Computed bulk modulus, volume per atom, minimum optical phonon frequency and density of crystals that contain magnesium

For 16 crystals that contain magnesium, the bulk modulus, volume per atom, minimum optical phonon frequency and density given below were calculated with PET-OMAD-S using UPET 0.3.1.

```
crystal	bulk modulus (GPa)	volume per atom (Å³)	min. optical phonon at Γ (cm⁻¹)	density (g/cm³)
SrMg2ZnIn (I4mm)	36.7	25.28	85.1	4.157
Mg2Ge2N3Cl3 (R3)	78.4	15.07	83.7	3.771
Mg3BeSeS3 (R3m)	58.5	21.17	36.8	2.521
CaMg2BiAs (P3m1)	42.1	26.10	82.1	4.741
SrMg2 (P6_3/mmc)	24.4	30.42	55.0	2.479
MgNiSb (half-Heusler)	88.3	18.11	181.6	6.259
CaMg10Cd (P6/mmm)	30.4	25.42	-100.1	2.153
MgNiBi (half-Heusler)	71.8	19.67	157.5	8.215
Mg5SeS4 (R3m)	53.6	23.23	38.1	2.350
Mg2ZnCuS4 (P4mm)	88.7	16.14	60.6	3.932
MgSnTeSe (R3m)	47.4	25.99	74.8	5.583
MgSO4 (Cmcm)	69.8	11.12	150.0	2.996
Mg2ZnAg (Heusler)	61.5	17.40	92.4	5.293
MgCd2Te3 (P3m1)	38.5	33.95	25.0	5.152
Mg4TeSe2S (P3m1)	44.9	26.82	26.0	3.210
CaMgTe4 (P2_1/c)	35.3	31.41	14.8	5.065
```

Of all entries, the highest minimum optical phonon frequency belongs to MgNiSb (181.6 cm⁻¹) and the lowest minimum optical phonon frequency to CaMg10Cd (-100.1 cm⁻¹). On the whole, the volume per atom falls as the minimum optical phonon frequency rises, though the trend admits exceptions. CaMg2BiAs has a higher minimum optical phonon frequency than Mg3BeSeS3 (82.1 cm⁻¹ against 36.8 cm⁻¹), yet its volume per atom is larger, at 26.10 Å³ against 21.17 Å³. The tendency is also broken by SrMg2ZnIn and Mg2ZnCuS4, since the higher minimum optical phonon frequency belongs to SrMg2ZnIn (85.1 cm⁻¹, against 60.6 cm⁻¹ for Mg2ZnCuS4) while SrMg2ZnIn has the larger volume per atom (25.28 Å³, against 16.14 Å³). The minimum optical phonon frequency hardly distinguishes Mg2Ge2N3Cl3 from CaMg2BiAs, at 83.7 cm⁻¹ and 82.1 cm⁻¹, whereas the volume per atom differs clearly: 15.07 Å³ against 26.10 Å³. The 3 crystals that contain calcium have a mean minimum optical phonon frequency of -1.1 cm⁻¹. For the others, the mean is 82.0 cm⁻¹.

Imaginary phonon frequencies are listed as negative values in the table. Their presence shows that the structure is not stable in this form.